Table of surface energy and mean nearest-neighbour distance for films with (001) faces

The table lists the surface energy and mean nearest-neighbour distance of 11 films with (001) faces, calculated with PET-OMAD-S in UPET.

| crystal | crystal structure | film | surface energy (J/m²) | mean nearest-neighbour distance (Å) |
|---|---|---|---|---|
| ZnWO4(001) | P2/c | 7.5 Å | 1.158 | 1.844 |
| Ta2NbC3(001) | Immm | 4.8 Å | 3.642 | 2.166 |
| ScN(001) | rock salt | 11.2 Å | 1.361 | 2.187 |
| GaAs(001) | Pa-3 | 10.6 Å | 0.499 | 2.410 |
| RhGe(001) | Pnma | 9.7 Å | 1.696 | 2.421 |
| HfTiSi4(001) | P2/c | 4.2 Å | 2.140 | 2.443 |
| PdGe(001) | Pnma | 6.2 Å | 1.272 | 2.475 |
| TaSi2(001) | I4/mmm | 4.1 Å | 2.072 | 2.554 |
| Cu2Sb(001) | P4/nmm | 12.3 Å | 0.503 | 2.557 |
| W2Mo(001) | Fmmm | 20.0 Å | 3.458 | 2.690 |
| Al2Ga(001) | C2/m | 14.1 Å | 0.766 | 2.829 |

Al2Ga(001) has the largest mean nearest-neighbour distance of all entries, 2.829 Å, while ZnWO4(001) has the smallest mean nearest-neighbour distance, 1.844 Å. The data give no indication of a systematic dependence of the mean nearest-neighbour distance on the surface energy.